Calculated transverse speed of sound, Young's modulus, Poisson's ratio and density for crystals of space group P4/mmm that contain phosphorus

Here are calculated transverse speed of sound, Young's modulus, Poisson's ratio and density for 13 crystals of space group P4/mmm that contain phosphorus. The calculations were done with PET-OMAD-S in UPET.

```
crystal    transverse speed of sound (km/s)  Young's modulus (GPa)  Poisson's ratio  density (g/cm³)
LaScP2                                2.750                  87.60           0.3070             4.43
Y2AsP                                 3.106                 122.65           0.2382             5.14
La2AsP                                1.687                  45.28           0.4009             5.68
Cs2AuPCl6                             1.784                  36.44           0.2952             4.42
Ca6BiPCl6                             2.849                  59.69           0.2359             2.97
Ca6AsPCl6                             3.333                  70.24           0.2301             2.57
La2PTe                                1.770                  52.03           0.3685             6.07
InPt5P                                1.891                 168.26           0.3719            17.15
CaMg2PN                               4.914                 155.18           0.1840             2.71
La2PSe                                1.943                  60.50           0.3510             5.93
Ca6SbPCl6                             3.088                  62.07           0.2319             2.64
Sc2SbP                                3.116                 116.26           0.2734             4.70
Cs2AuPBr6                             1.571                  33.81           0.2947             5.29
```

Density ranges from 2.57 g/cm³ for Ca6AsPCl6 up to 17.15 g/cm³ for InPt5P. On the whole, density rises with Poisson's ratio in this table, with some exceptions. One case against the trend: for Cs2AuPCl6 the Poisson's ratio is 0.2952 and the density is 4.42 g/cm³, for Y2AsP the Poisson's ratio is 0.2382 and the density is 5.14 g/cm³. The higher Poisson's ratio here comes with the lower density.